## Crystals that contain aluminium: effective hole mass, Debye temperature and elastic constant C13

For this table I ran Quantum ESPRESSO 7.5 with PBEsol on 13 crystals that contain aluminium and took their effective hole mass, Debye temperature and elastic constant C13 from the output.

```
crystal     structure  hole mass (mₑ)  elastic Debye temperature (K)  C13 (GPa)
ZnAlInSe4         I-4            0.30                          236.4      27.83
AlInP2          P-4m2            0.24                          375.0      59.53
Al2InAsP2       I-4m2            0.24                          378.5      57.72
Al3CuP2Se2      P-4m2            0.50                          379.8      63.99
Al2GaAsP2       I-4m2            0.26                          437.4      60.41
Al2AsP          I-42d            0.29                          443.8      60.21
YAl2InN4        P-42m            1.34                          473.5     132.73
AlGaIn2O6         R-3            1.43                          545.9      67.94
Sr3Al2O6       I4/mmm            1.05                          550.5      63.34
ScAlGa2N4       P-42m            1.62                          581.4     143.68
ScAl2Ga3N6      P-4m2            0.77                          601.2     147.09
YAl2InO6        P-3m1            1.66                          609.2     146.85
YAlN2          P4/mmm            0.22                          759.2     101.72
```

- ScAl2Ga3N6 comes out on top in elastic constant C13 at 147.09 GPa, while ZnAlInSe4 sits at the bottom with 27.83 GPa.
- As far as I can see, Debye temperature and elastic constant C13 tend to rise together here.
- I'd point out Al2AsP and Al3CuP2Se2 as a counterexample. Al2AsP has a Debye temperature of 443.8 K and Al3CuP2Se2 one of 379.8 K, while their elastic constants C13 are 60.21 GPa and 63.99 GPa, so the elastic constant C13 of Al2AsP is lower.
- The 4 crystals that contain nitrogen have a mean elastic constant C13 of 131.31 GPa. For the others it is 67.54 GPa.